The formation energy and minimum direct gap of 6 crystals of two elements were calculated with PBE in Quantum ESPRESSO and are tabulated below. Mean atomic masses derive from the formulas, not from the calculations.

| crystal | structure | formation energy (eV/atom) | minimum direct gap (eV) | mean atomic mass (u) |
|---|---|---|---|---|
| CsCl | zinc blende | −1.9316 | 4.558 | 84.18 |
| MgO2 | Pa-3 | −1.6793 | 3.912 | 18.77 |
| SrTe2 | Pa-3 | −1.0523 | 1.692 | 114.27 |
| WS3 | P4/ncc | −0.3266 | 0.933 | 70.00 |
| SiGe | Pmm2 | 0.0256 | 0.689 | 50.36 |
| WSe3 | P4/ncc | −0.1006 | 0.607 | 105.19 |

The minimum direct gap ranges from 0.607 eV for WSe3 to 4.558 eV for CsCl. Crystals with a higher formation energy generally have a smaller minimum direct gap. The tendency does not hold for SiGe and WSe3: the formation energy of SiGe is higher (0.0256 eV/atom against −0.1006 eV/atom), while its minimum direct gap is larger (0.689 eV against 0.607 eV).